# Crystals that contain lithium: volume per atom and band gap

Calculations with revPBE+D3(BJ) in CP2K gave the volume per atom and band gap of 14 crystals that contain lithium, which are listed in the table. The mean atomic mass was worked out from the formula and was not part of the computed results.

| crystal | mean atomic mass (u) | volume per atom (Å³) | band gap (eV) |
|---|---|---|---|
| Cs2LiBiBr6 (P4/mmm) | 96 | 36.4 | 0.38 |
| CsLiBr2 (P4/nmm) | 75 | 33.6 | 4.52 |
| Cs2LiAsBr6 (P4/mmm) | 83 | 32.3 | 0.00 |
| Li3InSe2 (Cmme) | 49 | 29.6 | 0.00 |
| CsLiCl2 (P4/nmm) | 53 | 28.9 | 5.46 |
| LiGaTe2 (R3m) | 83 | 28.0 | 0.00 |
| LiGaSe2 (R3m) | 59 | 22.2 | 0.15 |
| LiGaSe2 (Ima2) | 59 | 22.1 | 0.46 |
| LiGaSe2 (P-4m2) | 59 | 22.1 | 1.46 |
| LiS3N (R-3c) | 23 | 15.8 | 0.00 |
| LiCl (rock salt) | 21 | 15.6 | 6.97 |
| Li3InO2 (Cmme) | 28 | 13.9 | 0.00 |
| LiInO (P4/mmm) | 46 | 13.2 | 0.00 |
| LiHF2 (R-3m) | 11 | 8.8 | 8.33 |

The largest volume per atom in the table belonged to Cs2LiBiBr6 (36.4 Å³), the smallest to LiHF2 (8.8 Å³). Where the mean atomic mass was higher, the volume per atom was mostly larger too.

LiGaSe2 (R3m) and Li3InSe2 did not fit this. The mean atomic mass of LiGaSe2 (R3m) was higher (59 u against 49 u), but its volume per atom, 22.2 Å³, was smaller than the 29.6 Å³ of Li3InSe2. Of the crystals in the table, 3 contain bromine. Their mean volume per atom was 34.1 Å³, against 20.0 Å³ for the others.